Calculated band gaps for crystals of space group Amm2 that contain phosphorus

Take 7 crystals of space group Amm2 that contain phosphorus. Their band gaps were worked out with LAK in VASP 6.6.1, and that is what the table shows. The starting point is a set of structures relaxed with PBEsol, a different method from the one behind these results. We didn't calculate the mean atomic mass. You can read it off the chemical formula.

```
crystal	band gap (eV)	mean atomic mass (u)
Au4SiPbP4	0.00	114.7
GaIn3P4	1.50	67.3
V2AsP	0.00	51.9
Li4SiSnP4	0.00	29.8
Ga4SbAs2P	0.48	72.7
Ga2In2SbP3	0.26	73.0
Al4SbAs2P	1.35	51.3
```

In this table the band gap and the mean atomic mass don't show any clear relation to each other.